The values below are calculated with PET-MAD-S 1.6 in UPET and cover the lattice parameter a and elastic constant C44 of 8 crystals of space group I4mm that contain germanium.

```
crystal      a (Å)  C44 (GPa)
VSiGe       3.1778        191
NbW2Si5Ge   3.2352        179
WSiGe       3.2596        152
W2MoSi5Ge   3.2188        180
MoSiGe      3.2612        175
SrPd2GeAs   4.3997         40
TiW2Si5Ge   3.2082        173
W2MoSi3Ge3  3.2617        162
```

The data show a broad trend in which the elastic constant C44 is lower where the lattice parameter a is larger. The tendency does not hold for NbW2Si5Ge and TiW2Si5Ge. With a lattice parameter a of 3.2352 Å, NbW2Si5Ge exceeds TiW2Si5Ge (3.2082 Å) in this respect, but its elastic constant C44 of 179 GPa is higher than that of TiW2Si5Ge, which is 173 GPa.

These calculations leave open whether all the crystals can be made, since some of them are known only from theory.